**Surface energy and band gap in a set of films with (010) faces that contain arsenic**

This table collects PBEsol results for the surface energy and band gap of 11 films with (010) faces that contain arsenic. I performed the calculations with GPAW 26.7.0.

| crystal | crystal structure | film | surface energy (J/m²) | band gap (eV) |
|---|---|---|---|---|
| Al4As3P(010) | Cm | 4.0 Å | 0.681 | 2.005 |
| AlGa4SbAs4(010) | Cm | 8.2 Å | 0.668 | 0.876 |
| AlGa2As3(010) | Cm | 18.1 Å | 0.777 | 0.823 |
| Al3InAs4(010) | Cm | 10.2 Å | 0.728 | 0.761 |
| AlIn2Sb2As(010) | Imm2 | 13.3 Å | 0.461 | 0.486 |
| In3Sb2As(010) | Imm2 | 13.5 Å | 0.449 | 0.329 |
| Al5As4P(010) | Cm | 6.0 Å | 0.892 | 0.255 |
| RuAs2(010) | Pnnm | 9.3 Å | 1.675 | 0.000 |
| SrLaPd4As4(010) | C2/m | 6.5 Å | 1.069 | 0.000 |
| MoAsP(010) | Cmc2_1 | 17.2 Å | 1.248 | 0.000 |
| TiWAsP(010) | Imm2 | 5.0 Å | 2.438 | 0.000 |

The surface energy ranges from 0.449 J/m² for In3Sb2As(010) to 2.438 J/m² for TiWAsP(010). I observe a tendency for the surface energy to decrease as the band gap increases, with some exceptions. An exception is found for Al4As3P(010) and In3Sb2As(010): the band gap of Al4As3P(010) is larger (2.005 eV against 0.329 eV), yet its surface energy is higher (0.681 J/m² against 0.449 J/m²). I find another exception in AlGa2As3(010) and AlIn2Sb2As(010). With 0.823 eV against 0.486 eV, AlGa2As3(010) has the larger band gap, but its surface energy is higher than that of AlIn2Sb2As(010), at 0.777 J/m² compared with 0.461 J/m². I find a mean surface energy of 0.701 J/m² for the 6 crystals that contain aluminium, and of 1.376 J/m² for all others.